**Table: distance to the site's neighbours, maximum atomic spin moment, density of states near the Fermi level and change in volume per atom for point defects in crystals that contain tungsten**

Runs with PBE in GPAW 26.7.0 give the distance to the site's neighbours, maximum atomic spin moment, density of states near the Fermi level and change in volume per atom of 6 point defects in crystals that contain tungsten shown below.

| crystal | crystal structure | defect | mean distance to neighbours (Å) | max. spin moment of an atom (μB) | DOS within 0.4 eV of the Fermi level (states/eV per atom) | change in volume (%) |
|---|---|---|---|---|---|---|
| VWC2 | Pmm2 | 25% B | 2.1912 | 0.13 | 0.8 | 2.525 |
| WMoN2 | P3m1 | 16.7% V | 1.8937 | 0.44 | 0.7 | −0.572 |
| NbWCN | P3m1 | 16.7% Ti | 2.2364 | 0.31 | 0.4 | −0.567 |
| Ti3Al2W3C4 | P-3m1 | 25% Fe | 2.8344 | 1.86 | 0.4 | −1.229 |
| Al5CuW2 | Cmmm | 12.5% Cr, +1.6% biaxial strain in the (110) plane | 2.8065 | 0.96 | 0.2 | −0.218 |
| WMoSi2Ge2 | P4mm | Mn-doped, cell of 24 atoms | 2.6472 | 0.97 | 0.2 | −1.167 |

The largest distance to the site's neighbours belongs to Ti3Al2W3C4 with 25% Fe (2.8344 Å), the smallest to WMoN2 with 16.7% V (1.8937 Å). Across the table, distances to the site's neighbours and maximum atomic spin moments mostly rise together.

Not every pair follows the rule. The distance to the site's neighbours of VWC2 with 25% B is larger than that of WMoN2 with 16.7% V, 2.1912 Å against 1.8937 Å, yet its maximum atomic spin moment, 0.13 μB, is smaller than that of WMoN2 with 16.7% V, 0.44 μB. The distance to the site's neighbours hardly separates Ti3Al2W3C4 with 25% Fe (2.8344 Å) from Al5CuW2 with 12.5% Cr (2.8065 Å), yet the maximum atomic spin moment does: 1.86 μB for the first, 0.96 μB for the second.